Films that contain oxygen: calculated mean nearest-neighbour distance and electron affinity

For 10 films that contain oxygen, the mean nearest-neighbour distance and electron affinity were calculated in VASP 6.6.1 at the PBEsol level and are listed below.

```
crystal           crystal structure                   film  mean nearest-neighbour distance (Å)  electron affinity (eV)
SrO(001)                  rock salt                  7.7 Å                                 2.51                   1.179
Bi2Se2O(100)                 P4/nmm                  4.0 Å                                 2.45                   4.469
Hf3Sn3S10O2(110)                  –  8 Å, O at the surface                                 2.32                   5.121
Zn2SO(010)                       Cm                  5.2 Å                                 1.99                   4.006
InGaZnO4(11-20)                 R3m                  5.0 Å                                 1.94                   4.737
Al2CO(11-20)                  P-6m2                  8.6 Å                                 1.94                   2.918
WPbO4(001)                   I4_1/a                  6.0 Å                                 1.93                   3.477
TiO2(110)                    rutile                  6.5 Å                                 1.85                   5.168
TaAlO4(010)                    Pbcn                  5.6 Å                                 1.80                   3.138
SiO2(001)                      C2/c                  3.4 Å                                 1.68                   3.680
```

At the top of the mean nearest-neighbour distance range sits SrO(001) with 2.51 Å. At the bottom is SiO2(001) with 1.68 Å. Sorting by electron affinity does not bring the mean nearest-neighbour distances into any recognisable pattern. Similar electron affinity does not guarantee similar mean nearest-neighbour distance: Hf3Sn3S10O2(110) (5.121 eV, 2.32 Å) and TiO2(110) (5.168 eV, 1.85 Å) are a case in point.